For this exercise I calculated the band gaps of 9 crystals of space group P-3m1 with HSE06, running the unnamed code, and collected the results in the table below. I took crystal structures that had already been relaxed with PBEsol. The formula alone fixes the mean atomic mass, so this column does not depend on the calculations.

```
crystal	mean atomic mass (u)	band gap (eV)
Y2Se3	82.95	1.84
ZrWN2	75.77	0.00
ZrMoN2	53.80	0.00
Ba3ZrTi2O9	49.53	3.66
ZrCrN2	42.81	0.00
BaSr2Ti3O9	40.01	3.32
SnSiO4	35.13	3.65
CaMg2S3	30.81	3.83
SiCO4	17.35	3.80
```

I see a tendency for band gap and mean atomic mass to move in opposite directions, with some exceptions. Among the exceptions I count Y2Se3 and ZrMoN2. Here the crystal with the larger band gap, Y2Se3 (1.84 eV against 0.00 eV), has the higher mean atomic mass (82.95 u against 53.80 u). The 3 crystals that contain nitrogen have a mean band gap of 0.00 eV. For the others the mean is 3.35 eV.